Debye temperature, maximum zone-centre phonon frequency without LO shift, Young's modulus and elastic constant C12 of crystals that contain silicon

Below are calculated values of the Debye temperature, maximum zone-centre phonon frequency without LO shift, Young's modulus and elastic constant C12 for 15 crystals that contain silicon, obtained with PBEsol in the unnamed code. Calculations of this kind leave open whether every crystal here can be made, and some of them exist only on paper.

| crystal | structure | elastic Debye temperature (K) | max. phonon at Γ, no LO shift (cm⁻¹) | Young's modulus (GPa) | C12 (GPa) |
|---|---|---|---|---|---|
| SiBPN4 | R3 | 858.9 | 1366 | 229.8 | 121.04 |
| ZnSiN2 | R3m | 666.7 | 1000 | 239.4 | 122.63 |
| WSiC2 | P6_3mc | 541.0 | 781 | 295.4 | 154.09 |
| Nb2Si2C3 | I4/mmm | 625.8 | 727 | 270.6 | 173.62 |
| Si2Sb2O7 | Fd-3m | 608.3 | 721 | 248.8 | 153.50 |
| CaLa2SiO6 | R-3 | 443.7 | 719 | 150.3 | 106.62 |
| TaNi6Si4 | P-6m2 | 469.8 | 459 | 226.2 | 171.69 |
| Si7Sn5 | P3m1 | 313.4 | 448 | 84.5 | 43.68 |
| W3Si4 | I4/mmm | 557.0 | 439 | 452.0 | 163.78 |
| Mn3Si | P6_3/mmc | 444.4 | 386 | 172.1 | 170.75 |
| Li2CdSiTe4 | I-42m | 161.5 | 377 | 27.9 | 29.41 |
| WSiGe | P3_212 | 466.9 | 359 | 324.2 | 86.05 |
| TiNiSi | half-Heusler | 597.4 | 343 | 253.2 | 111.91 |
| Zn2SiGeSb4 | I-4 | 260.3 | 329 | 77.2 | 40.46 |
| Pd3Si2 | P-3m1 | 274.3 | 299 | 94.5 | 142.78 |

At one end of the range sits SiBPN4, whose maximum zone-centre phonon frequency without LO shift is 1366 cm⁻¹, and at the other end sits Pd3Si2, with 299 cm⁻¹. As a rule, though not in every case, the crystals with a higher Debye temperature are also those with a higher maximum zone-centre phonon frequency without LO shift. TiNiSi and CaLa2SiO6 run against this tendency. Although the Debye temperature of TiNiSi is higher, 597.4 K as against 443.7 K, its maximum zone-centre phonon frequency without LO shift (343 cm⁻¹) is lower than that of CaLa2SiO6 (719 cm⁻¹). WSiGe and Si7Sn5 also go against the tendency: WSiGe has the higher Debye temperature (466.9 K against 313.4 K), yet its maximum zone-centre phonon frequency without LO shift is lower than that of Si7Sn5 (359 cm⁻¹ against 448 cm⁻¹).